### Crystals that contain selenium: Fermi velocity and density of states near the Fermi level

The table holds calculated Fermi velocity and density of states near the Fermi level. It covers 13 crystals that contain selenium. The calculations used LDA in GPAW. Structures: relaxed first with rev-vdW-DF2, a separate method. Unlike the other columns, the mean atomic mass follows from the formula.

```
crystal   structure  mean Fermi velocity (×10⁵ m/s)  DOS within 0.2 eV of the Fermi level (states/eV per atom)  mean atomic mass (u)
NiSe      NiAs type                           4.041                                                      0.654                 68.83
NiSe       wurtzite                           3.733                                                      1.095                 68.83
WSeS           P3m1                           3.736                                                      0.374                 98.29
Ni2SeS         P4mm                           3.158                                                      1.173                 57.10
Cr2TeSe        P4mm                           2.060                                                      0.932                 77.64
GeTeSe         P3m1                           9.452                                                      0.564                 93.07
AlCuSe2        Amm2                           8.525                                                      0.200                 62.12
FeCuTeSe       Pmm2                           2.570                                                      0.830                 81.49
MnFeTeSe       Pmm2                           2.969                                                      0.692                 79.34
SnTeSe         P3m1                           7.429                                                      0.560                108.43
Fe2TeSe        P4mm                           2.402                                                      0.917                 79.57
GeSe2     CdI2 type                           3.390                                                      0.340                 76.86
FeSe      rock salt                           2.367                                                      1.998                 67.41
```

As a rule, the density of states near the Fermi level is lower where the Fermi velocity is higher. The rule is not strict. Compare NiSe (NiAs type) and GeSe2. The Fermi velocity of NiSe (NiAs type) is higher: 4.041 ×10⁵ m/s against 3.390 ×10⁵ m/s. But its density of states near the Fermi level is higher: 0.654 states/eV per atom against 0.340 states/eV per atom. Likewise, the Fermi velocity of NiSe (wurtzite), 3.733 ×10⁵ m/s, is higher than that of FeCuTeSe, 2.570 ×10⁵ m/s. The density of states near the Fermi level of NiSe (wurtzite) is higher, however: 1.095 states/eV per atom compared with 0.830 states/eV per atom.